Results for point defects in crystals that contain arsenic: maximum shift of a host atom and outward shift of the neighbours

Calculations were carried out with SevenNet at the SevenNet-l3i5 level for 12 point defects in crystals that contain arsenic. The maximum shift of a host atom and outward shift of the neighbours obtained are listed below.

| crystal | crystal structure | defect | max. shift of a host atom (Å) | mean outward shift of neighbours (Å) |
|---|---|---|---|---|
| In2AsP | R3m | In-on-P antisite, +3% biaxial strain in the (0001) plane, cell of 28 atoms | 0.196 | 0.18 |
| MgSiAs2 | I-42d | Mg-on-Si antisite, cell of 32 atoms | 0.230 | 0.16 |
| Al2In2AsP3 | Pmm2 | In-on-Al antisite (next to 4 P), cell of 32 atoms | 0.157 | 0.15 |
| Al5GaAs5P | P3m1 | Al vacancy (site 5 of 5), cell of 35 atoms | 1.505 | 0.15 |
| InPt5As | P4/mmm | Pt-on-As antisite, cell of 28 atoms | 0.078 | 0.08 |
| Al2AsP | R3m | As-on-Al antisite (next to 1 As and 3 P), cell of 28 atoms | 0.077 | 0.07 |
| Sc2Ta2GaAs | F222 | Sc-on-Ga antisite, cell of 36 atoms | 0.058 | 0.04 |
| In4Sb3As | P-4m2 | In-on-Sb antisite (site 1 of 2), cell of 32 atoms | 0.024 | 0.00 |
| RbZn4As3 | P4/mmm | Zn vacancy, cell of 31 atoms | 0.318 | -0.01 |
| TaSiAs | P4/nmm | Si vacancy, cell of 23 atoms | 0.154 | -0.05 |
| AlIn4AsP4 | R3m | Al-on-In antisite (site 3 of 4), cell of 30 atoms | 0.177 | -0.15 |
| GaAlAs2 | Cm | Al vacancy (site 2 of 3), cell of 23 atoms | 0.259 | -0.25 |

From the values obtained, no clear connection between the maximum shift of a host atom and the outward shift of the neighbours is found. For the In-on-Al antisite in Al2In2AsP3 and the Si vacancy in TaSiAs, the maximum shift of a host atom is nearly identical (0.157 Å and 0.154 Å), but the outward shift of the neighbours differs markedly (0.15 Å and -0.05 Å).